For this exercise we take 6 crystals that contain antimony and tabulate their Debye temperature and volume per atom. Every value was calculated with LDA, using CP2K.

| crystal | elastic Debye temperature (K) | volume per atom (Å³) |
|---|---|---|
| In4Sb2AsP (I-4) | 229.80 | 29.75 |
| LaSb (rock salt) | 235.62 | 32.97 |
| SbAs3 (Pm) | 262.04 | 22.87 |
| AlGaSbAs (R3m) | 316.48 | 25.26 |
| Ca6BiSbN2 (Fm-3m) | 406.65 | 21.89 |
| B4SbAs3 (P-43m) | 622.09 | 14.25 |

The volume per atom is largest for LaSb (32.97 Å³) and smallest for B4SbAs3 (14.25 Å³). As a general tendency, where the volume per atom is larger, the Debye temperature is lower. Compare LaSb with In4Sb2AsP. The volume per atom of LaSb is larger (32.97 Å³ against 29.75 Å³), while its Debye temperature is higher (235.62 K against 229.80 K).